**Calculated maximum gap near the Fermi level, change in volume per atom and distance to the site's neighbours for point defects in crystals that contain germanium**

The following table gives maximum gap near the Fermi level, change in volume per atom and distance to the site's neighbours for 17 point defects in crystals that contain germanium, as calculated by the unnamed code at the r2SCAN level.

```
crystal,crystal structure,defect,max. gap near the Fermi level (eV),change in volume (%),mean distance to neighbours (Å)
Ge,P6_3/mmc,"Co-doped, cell of 48 atoms",0.26,-0.791,2.27
Ge2SnO6,C2,"Ta-doped, cell of 36 atoms",3.36,2.459,1.85
CaGe2O5,P-1,10% Se,2.44,9.123,2.38
CdCu2GeSe4,I-42m,"Al-doped, cell of 32 atoms",0.34,-0.183,2.40
GeO2,P3_121,"Li-doped, cell of 27 atoms",2.24,1.225,1.88
Ca3GeO,Imma,"Bi-doped, cell of 30 atoms",0.38,1.197,3.41
Si4Ge,R-3m,"Sb-doped, cell of 40 atoms",0.50,1.224,2.57
Ge3N4,P6_3/m,"Pt-doped, cell of 28 atoms",0.61,-0.082,2.01
Si3Ge,P-4m2,"P-doped, cell of 32 atoms",0.58,-0.817,2.34
LiGeBO4,I-4,"Mg-doped, −1.2% biaxial strain in the (001) plane, cell of 56 atoms",5.22,0.927,1.98
Ge3Sn,P3m1,"P-doped, cell of 36 atoms",0.30,-0.127,2.47
Mg2GeO4,spinel,"S-doped, cell of 56 atoms",2.94,2.705,2.09
Sc2GeTe2Se2,Imm2,25% As,0.30,0.409,2.71
SiGe,P-6m2,"6.25% Al, +0.8% biaxial strain in the (0001) plane",0.50,0.493,2.45
SiGe5N8,I-4,"S-doped, cell of 28 atoms",1.62,5.014,2.25
GeSn4Te4Se,Cm,8.33% Li,0.25,-2.212,3.16
Si7Ge4Sn,Cm,3.57% P,0.32,-0.224,2.39
```

The data show a general tendency for change in volume per atom to increase as maximum gap near the Fermi level increases. One exception: maximum gap near the Fermi level is 0.58 eV for P-doped Si3Ge and 0.30 eV for Sc2GeTe2Se2 with 25% As, while change in volume per atom is -0.817 % for P-doped Si3Ge and 0.409 % for Sc2GeTe2Se2 with 25% As, so the change in volume per atom of P-doped Si3Ge is smaller despite its larger maximum gap near the Fermi level.

Of all entries, CaGe2O5 with 10% Se has the largest change in volume per atom, at 9.123 %, and GeSn4Te4Se with 8.33% Li the smallest, at -2.212 %. The 6 crystals that contain oxygen have a mean change in volume per atom of 2.939 %. For the others, the mean is 0.246 %.